Crystals of space group P31m that contain nitrogen: computed lattice parameter c and density

For 8 crystals of space group P31m that contain nitrogen, lattice parameter c and density were calculated with SCAN in VASP 6.6.1. The table sums up what came out.

| crystal | c (Å) | density (g/cm³) |
|---|---|---|
| Al6As3P2N | 6.218 | 3.31 |
| Al3B3SbP2N3 | 5.445 | 3.82 |
| Mg3SiSn2N6 | 5.394 | 4.59 |
| AlGa2In3N6 | 5.481 | 6.21 |
| ScIn5N6 | 5.671 | 6.32 |
| YIn5N6 | 5.729 | 6.48 |
| AlIn5N6 | 5.583 | 6.53 |
| In5BN6 | 5.432 | 6.90 |

For lattice parameter c, the range runs from 5.394 Å for Mg3SiSn2N6 up to 6.218 Å for Al6As3P2N. There is no obvious pattern connecting density with lattice parameter c in the table.